**Calculated band gaps for crystals that contain scandium**

For 13 crystals that contain scandium, the table gives the band gaps as calculated with RPBE using Quantum ESPRESSO 7.5. The geometries used here had been relaxed with PBEsol. Unlike the other columns, the mean atomic mass follows directly from the formula.

```
crystal        structure  mean atomic mass (u)  band gap (eV)
LiScS2              R-3m                    29           1.50
YScAlN3             Imm2                    34           0.62
Sr2ScNbO6         P4/mmm                    41           0.90
Y2ScGaN4             R3m                    44           0.64
YSc2InN4            R-3m                    44           0.79
Y2ScInN4            C2/m                    49           1.01
LaScTa2O8             Cm                    56           3.51
ScAlBi2O6            R3m                    59           2.75
Ba2ScTaO6         P4/mmm                    60           3.00
Ba2ScTaO6           Pmm2                    60           1.33
ScBiO3               R3m                    60           2.97
ScCoTe      half-Heusler                    77           0.97
BaScIr6Si4        P6/mmm                   121           0.00
```

LaScTa2O8 has the largest band gap in the table (3.51 eV). The smallest belongs to BaScIr6Si4 (0.00 eV). Across these crystals, the band gap gives no clear guide to the mean atomic mass. A mean band gap of 2.41 eV holds for the 6 crystals that contain oxygen, and one of 0.79 eV for the others. Some of these crystals exist only on paper, and calculations of this kind do not show which of them can be made.